Crystals of space group F-43m that contain oxygen: calculated lattice parameter a and density

For 12 crystals of space group F-43m that contain oxygen, the lattice parameter a and density were calculated with PBEsol in VASP. The results are given in the following table.

| crystal | a (Å) | density (g/cm³) |
|---|---|---|
| BaNiWSnO6 | 7.946 | 7.87 |
| CaAlPbBiO6 | 7.918 | 7.75 |
| LiHfTiBiO6 | 7.898 | 7.26 |
| BaSrZrPbO6 | 8.410 | 6.92 |
| KLaSnBiO6 | 8.364 | 6.83 |
| BaMgCdTeO6 | 7.949 | 6.58 |
| CaZrTiPbO6 | 7.995 | 6.27 |
| SrCaZrSnO6 | 8.157 | 5.31 |
| AlGaFe4O8 | 8.310 | 5.19 |
| SrCaZrNbO6 | 8.115 | 5.07 |
| MgTi4MnO8 | 8.443 | 4.40 |
| HfTiO4 | 8.638 | 2.99 |

A tendency is apparent: where the density is higher, the lattice parameter a is usually smaller. The tendency is not followed by BaSrZrPbO6 and SrCaZrNbO6. Here BaSrZrPbO6 has the higher density, 6.92 g/cm³ compared with 5.07 g/cm³, while its lattice parameter a of 8.410 Å is larger than the value of 8.115 Å for SrCaZrNbO6. Averaged over the 3 crystals that contain bismuth, the density is 7.28 g/cm³. For the others, the average is 5.62 g/cm³. At 7.87 g/cm³, the density of BaNiWSnO6 is the highest in this set. That of HfTiO4, at 2.99 g/cm³, is the lowest.